This data set holds 6 point defects in crystals that contain magnesium with their outward shift of the neighbours and maximum shift of a host atom, all calculated with MACE-MPA-0 using MACE.

| crystal | crystal structure | defect | mean outward shift of neighbours (Å) | max. shift of a host atom (Å) |
|---|---|---|---|---|
| MgZn3O4 | R3m | O vacancy (site 1 of 4), cell of 31 atoms | -0.22 | 0.3 |
| SrMg2Sb2 | P-3m1 | Sr-on-Mg antisite, cell of 30 atoms | 0.19 | 0.2 |
| MgV2O6 | C2/m | Mg-on-V antisite, cell of 27 atoms | 0.12 | 0.4 |
| MgCd2Hg3S6 | Cm | Hg vacancy (site 1 of 2), cell of 35 atoms | -0.17 | 0.2 |
| Mg14SiBi | Amm2 | Mg vacancy (site 1 of 7), cell of 31 atoms | -0.03 | 0.0 |
| MgZnCdTe3 | P3m1 | Cd vacancy, cell of 23 atoms | -0.23 | 0.3 |

Across these crystals, the outward shift of the neighbours and the maximum shift of a host atom varied without any clear relation to each other. The Sr-on-Mg antisite in SrMg2Sb2 came out with the largest outward shift of the neighbours (0.19 Å), while the Cd vacancy in MgZnCdTe3 had the smallest (-0.23 Å).